## Volume per atom and minimum optical phonon frequency of crystals of space group P6_3/mmc

Below are volume per atom and minimum optical phonon frequency for 10 crystals of space group P6_3/mmc. All numbers come from MACE-MPA-0 calculations run in MACE 0.3.16.

```
crystal   volume per atom (Å³)  min. optical phonon at Γ (cm⁻¹)
Fe2Pb                     16.1                            -57.7
CaAgAs                    22.7                            -46.1
Na2Pt                     21.5                            -35.9
Ba3BiN                    35.8                             18.4
Zr2TiN                    17.0                             21.7
Hf4AlN3                   13.6                             36.2
Ta2Al3C4                  11.3                             42.0
YAlFe3Si                  14.7                             68.6
AlC                       11.3                            129.3
NbC                       13.2                            155.2
```

The minimum optical phonon frequency mostly runs against the volume per atom here, with some exceptions. Ba3BiN and Fe2Pb go against this: Ba3BiN has the larger volume per atom (35.8 Å³ against 16.1 Å³), yet its minimum optical phonon frequency is higher, 18.4 cm⁻¹ against -57.7 cm⁻¹. Splitting the table, the 4 crystals that contain aluminium give a mean volume per atom of 12.7 Å³, and the remaining ones 21.1 Å³. For the phonon table: imaginary frequencies are given as negative numbers. If one is present, this form of the structure is not stable.